### Crystals of three elements: formation energy and mean nearest-neighbour distance

Using UPET with PET-MAD-S 1.6+D3(BJ), the formation energy and mean nearest-neighbour distance were calculated for 11 crystals of three elements, and the results are collected in the table below. The mean atomic mass in the table is not a result of the calculations. It follows directly from the formula of each crystal.

<table>
<tr><th>crystal</th><th>structure</th><th>mean atomic mass (u)</th><th>formation energy (eV/atom)</th><th>mean nearest-neighbour distance (Å)</th></tr>
<tr><td>ZnCd2Te3</td><td>P3m1</td><td>112</td><td>−0.534</td><td>2.72</td></tr>
<tr><td>Ga2TeSe</td><td>P6_3mc</td><td>87</td><td>−0.536</td><td>2.50</td></tr>
<tr><td>GaInAs2</td><td>P3m1</td><td>84</td><td>−0.365</td><td>2.49</td></tr>
<tr><td>Mo2SeS3</td><td>Pmn2_1</td><td>61</td><td>−0.992</td><td>2.42</td></tr>
<tr><td>KSbS2</td><td>R-3m</td><td>56</td><td>−0.886</td><td>2.88</td></tr>
<tr><td>GeSnS4</td><td>P2/m</td><td>53</td><td>−0.463</td><td>2.46</td></tr>
<tr><td>ScAuF4</td><td>Cmmm</td><td>53</td><td>−2.867</td><td>2.08</td></tr>
<tr><td>Ga2PN</td><td>P3m1</td><td>46</td><td>−0.359</td><td>2.07</td></tr>
<tr><td>ZnGeN2</td><td>R-3m</td><td>42</td><td>0.006</td><td>2.07</td></tr>
<tr><td>AlB7N8</td><td>Pmm2</td><td>13</td><td>−1.239</td><td>1.46</td></tr>
<tr><td>LiHF2</td><td>R-3m</td><td>11</td><td>−2.488</td><td>1.35</td></tr>
</table>

KSbS2 has the largest mean nearest-neighbour distance in the table (2.88 Å), while the smallest mean nearest-neighbour distance belongs to LiHF2 (1.35 Å). Crystals with a higher mean atomic mass mostly have a larger mean nearest-neighbour distance as well, although this is a tendency and not a strict rule. An exception is Ga2TeSe: its mean atomic mass is higher than that of KSbS2 (87 u against 56 u), yet its mean nearest-neighbour distance is smaller (2.50 Å against 2.88 Å).